**Table of elastic constant C13 and basal-plane lattice thermal conductivity at 300 K for crystals that contain cadmium**

Using VASP with PBEsol, the elastic constant C13 and basal-plane lattice thermal conductivity at 300 K were computed for 10 crystals that contain cadmium. The table below summarises the results.

```
crystal	structure	C13 (GPa)	basal-plane lattice thermal conductivity at 300 K (W/(m K))
Zn3CdO4	P-4m2	123.9	19
CdAs2O6	P-31m	75.4	13
MgCdS2	P3m1	44.6	13
BeCdSeS	P3m1	42.7	14
ZnCdSeS	R3m	42.1	11
Cd2TeSe	P-4m2	40.5	5
ZnCd2Te3	I-4m2	37.5	5
Zn2CdTeSe2	P3m1	35.3	4
SrCd2P2	P-3m1	33.2	5
MgCdTe2	P3m1	26.8	5
```

Crystals with a higher elastic constant C13 tended to have a higher basal-plane lattice thermal conductivity at 300 K as well. One exception was Zn2CdTeSe2, whose elastic constant C13 of 35.3 GPa was higher than the 26.8 GPa of MgCdTe2, while its basal-plane lattice thermal conductivity at 300 K, 4 W/(m K), was lower than that of MgCdTe2, 5 W/(m K). Of the crystals in the table, Zn3CdO4 had the highest elastic constant C13, at 123.9 GPa, and MgCdTe2 the lowest, at 26.8 GPa. A mean elastic constant C13 of 35.0 GPa was found for the 4 crystals that contain tellurium, against 60.3 GPa for the rest.